Maximum shift of a host atom and outward shift of the neighbours of point defects in crystals that contain aluminium

Each of the 10 point defects in crystals that contain aluminium in the table has its maximum shift of a host atom and outward shift of the neighbours listed, as calculated with MACE-MPA-0 in MACE.

| crystal | crystal structure | defect | max. shift of a host atom (Å) | mean outward shift of neighbours (Å) |
|---|---|---|---|---|
| Ti3Al2W3C4 | P-3m1 | Ti vacancy (6-fold site), cell of 47 atoms | 0.1 | 0.06 |
| AlIr | CsCl type | Al vacancy, cell of 31 atoms | 0.1 | 0.02 |
| Al3GaAsP3 | Pmm2 | As-on-P antisite (site 1 of 3), cell of 32 atoms | 0.1 | 0.07 |
| AlCuO2 | P6_3/mmc | Al vacancy, −2.4% biaxial strain in the (0001) plane, cell of 31 atoms | 0.1 | 0.11 |
| Al2Cu | C2/m | Cu-on-Al antisite (next to 6 Al and 6 Cu), cell of 36 atoms | 0.1 | -0.03 |
| GaAlN2 | Cm | Ga vacancy (site 3 of 3), cell of 35 atoms | 0.2 | 0.18 |
| AlAs | wurtzite | Al vacancy, cell of 35 atoms | 0.2 | -0.20 |
| Al2SiO5 | Pnnm | Al vacancy (6-fold site), cell of 31 atoms | 0.4 | 0.25 |
| AlInAs2 | R3m | In vacancy (site 1 of 2), cell of 31 atoms | 0.4 | -0.37 |
| AlCl3 | – | Al vacancy, sheet, cell of 31 atoms | 0.9 | 0.17 |

No crystal here exceeds the outward shift of the neighbours of the Al vacancy in Al2SiO5, which is 0.25 Å, and none falls below that of the In vacancy in AlInAs2, which is -0.37 Å. The outward shifts of the neighbours do not follow the maximum shifts of a host atom in any recognisable pattern. Averaged over the 3 crystals that contain arsenic, the outward shift of the neighbours is -0.17 Å, against 0.11 Å for the rest.